## Formation energy, volume per atom and minimum direct gap of crystals of two elements

We calculated the formation energy, volume per atom and minimum direct gap of 12 crystals of two elements with WC in SIESTA 5.4.2, and the results are listed below.

| crystal | formation energy (eV/atom) | volume per atom (Å³) | minimum direct gap (eV) |
|---|---|---|---|
| WO3 (P4/nmm) | −2.235 | 14.0 | 0.4 |
| WO3 (Im-3) | −2.190 | 13.9 | 0.4 |
| In2O3 (R-3c) | −1.610 | 13.0 | 1.0 |
| YN (P4/nmm) | −1.600 | 15.1 | 1.3 |
| NaS (P-62m) | −0.935 | 22.5 | 1.6 |
| BaC2 (R-3m) | 0.148 | 18.5 | 1.9 |
| BaC2 (C2/c) | 0.119 | 22.6 | 2.0 |
| Ga2O3 (R-3c) | −1.937 | 9.9 | 2.7 |
| BiF3 (Fm-3m) | −2.335 | 11.7 | 4.1 |
| HfO2 (P4_2/nmc) | −3.781 | 10.9 | 4.6 |
| CsBr (P6_3/mmc) | −2.067 | 56.6 | 4.6 |
| SiO2 (I4_1/amd) | −2.760 | 8.7 | 6.5 |

Looking down the formation energy column, the largest value belongs to BaC2 (R-3m) (0.148 eV/atom) and the smallest to HfO2 (−3.781 eV/atom). On the whole, crystals with a larger volume per atom also have a higher formation energy, though not every pair follows this.

Not all crystals follow this pattern. The volume per atom is larger for WO3 (P4/nmm) (14.0 Å³) than for Ga2O3 (9.9 Å³), whereas the formation energy of WO3 (P4/nmm) (−2.235 eV/atom) is lower than that of Ga2O3 (−1.937 eV/atom). On average, the formation energy is −2.419 eV/atom for the 6 crystals that contain oxygen and −1.112 eV/atom for the rest.